Listed below are 15 point defects in crystals that contain selenium together with their defect formation energy and outward shift of the neighbours. Each value comes from a calculation with PET-OMat-S in UPET.

```
crystal       crystal structure                                                                   defect  defect formation energy (eV)  mean outward shift of neighbours (Å)
Ti3SeS5                       –               Ti vacancy (next to 5 S and 1 Se), sheet, cell of 26 atoms                         5.701                                  0.30
Ga2BiSe4                 P4/nnc                               Ga vacancy (site 1 of 2), cell of 27 atoms                         4.175                                  0.24
Pb5SeS4                    C2/m                      Pb vacancy (next to 4 S and 2 Se), cell of 29 atoms                         1.859                                  0.14
PdSe2                      Pa-3                                      Se-on-Pd antisite, cell of 24 atoms                         1.181                                  0.14
MnSe                       R-3m                                             Mn vacancy, cell of 27 atoms                        -1.156                                  0.13
MgMnCr4Se8                F-43m                                             Cr vacancy, cell of 27 atoms                         2.424                                  0.10
Bi2Sb2Te3Se3                  –       Te-on-Se antisite (next to 1 Bi and 2 Sb), sheet, cell of 20 atoms                         0.106                                  0.04
ReSeS                     F-43m                                       S-on-Se antisite, cell of 24 atoms                         0.005                                 -0.03
Zn3Cd2Se2S3                 R3m                         S-on-Cd antisite (next to 4 S), cell of 30 atoms                         3.239                                 -0.03
ZnCdSe2                     R3m                                             Zn vacancy, cell of 27 atoms                         3.199                                 -0.03
Zn2Cd4Se3S3                P3m1                               Cd vacancy (site 4 of 4), cell of 35 atoms                         3.499                                 -0.04
Mg3Zn3SeS5                 P3m1                        Zn-on-Mg antisite (site 3 of 3), cell of 36 atoms                         1.229                                 -0.07
Mg2Zn3TeSe4                 R3m                     Mg vacancy (next to 1 Se and 3 Te), cell of 39 atoms                         2.690                                 -0.23
ZnCd3Se4                  P-43m                                             Se vacancy, cell of 31 atoms                         2.515                                 -0.25
CdSe                     Cmc2_1  Se vacancy, −0.8% biaxial strain in the (11-20) plane, cell of 31 atoms                         1.097                                 -0.31
```

No consistent pattern links the defect formation energy to the outward shift of the neighbours here. Of the crystals in the table, 5 contain cadmium. Their mean outward shift of the neighbours is -0.13 Å, while the remaining crystals average 0.08 Å. The largest outward shift of the neighbours in the table belongs to the Ti vacancy in Ti3SeS5 (0.30 Å), and the smallest belongs to the Se vacancy in CdSe (-0.31 Å).